For 15 crystals that contain magnesium, the minimum direct gaps were calculated with mBJ using VASP 6.6.1, and the results are collected in the following table. Before these calculations, the structures were relaxed with a different method, PBEsol. Unlike the other columns, the mean atomic mass does not come from the calculations. It is fixed by the formula of each crystal. Calculations of this kind do not show whether all of these crystals can actually be made, and some of them exist only on paper.

| crystal | structure | mean atomic mass (u) | minimum direct gap (eV) |
|---|---|---|---|
| MgSiN2 | Pna2_1 | 20 | 5.86 |
| MgF2 | rutile | 21 | 10.83 |
| KNaMgF4 | I4mm | 23 | 10.81 |
| MgZnO2 | P-6m2 | 30 | 3.85 |
| MgGa2O4 | spinel | 33 | 5.49 |
| Mg2Ge | antifluorite | 40 | 1.67 |
| MgHgAs2O7 | C2 | 44 | 3.52 |
| Na2MgSe2 | Ibam | 46 | 3.99 |
| Na2MgSn | P6_3/mmc | 47 | 0.73 |
| MgZn4SeS4 | R3m | 49 | 3.16 |
| MgZn2SeS2 | P3m1 | 50 | 3.29 |
| MgZnPbS3 | P3m1 | 66 | 2.66 |
| MgSnBi2O6 | P4/mmm | 66 | 2.09 |
| MgIr2O4 | spinel | 68 | 2.51 |
| MgHgSe2 | R3m | 96 | 1.17 |

Among all entries, the largest minimum direct gap is found for MgF2 and the smallest minimum direct gap for Na2MgSn, with values of 10.83 eV and 0.73 eV respectively. The mean atomic mass and the minimum direct gap broadly move in opposite directions. Where the mean atomic mass is higher, the minimum direct gap is usually smaller. Comparing MgZn2SeS2 with Mg2Ge shows a departure from the tendency: MgZn2SeS2 has the higher mean atomic mass (50 u versus 40 u) but the larger minimum direct gap (3.29 eV versus 1.67 eV). A further exception is found in MgIr2O4 and Na2MgSn. With 68 u, MgIr2O4 has a higher mean atomic mass than Na2MgSn, which has 47 u, but the minimum direct gap of MgIr2O4, 2.51 eV, is larger than the 0.73 eV of Na2MgSn.